Crystals that contain carbon: calculated Fermi velocity and density of states near the Fermi level

Using SIESTA with WC, I calculated the Fermi velocity and density of states near the Fermi level of 9 crystals that contain carbon, as listed below. The structures were not relaxed in these runs, as that had already been done with r2SCAN. Unlike the other columns, the mean atomic mass came from the formula alone.

```
crystal          mean Fermi velocity (×10⁵ m/s)  DOS within 0.2 eV of the Fermi level (states/eV per atom)  mean atomic mass (u)
Y2C (R-3m)                                  2.2                                                        0.9                  63.3
NbSiC2 (R3m)                                3.4                                                        0.5                  36.3
ZrTaSiC (R3m)                               3.8                                                        0.7                  78.1
TaSiC2 (R3m)                                3.8                                                        0.4                  58.3
Ti2AlC (R3m)                                4.0                                                        0.4                  33.7
GePb2C (R3m)                                5.7                                                        0.2                 124.8
Ta2AlC (R3m)                                5.7                                                        0.3                 100.2
GeC (rock salt)                             7.2                                                        0.4                  42.3
TaNbC2 (R-3m)                               7.3                                                        0.3                  74.5
```

There was a general tendency for a higher density of states near the Fermi level to go with a lower Fermi velocity. One exception was GeC: its density of states near the Fermi level was higher than that of GePb2C (0.4 states/eV per atom against 0.2 states/eV per atom), yet its Fermi velocity was higher (7.2 ×10⁵ m/s against 5.7 ×10⁵ m/s).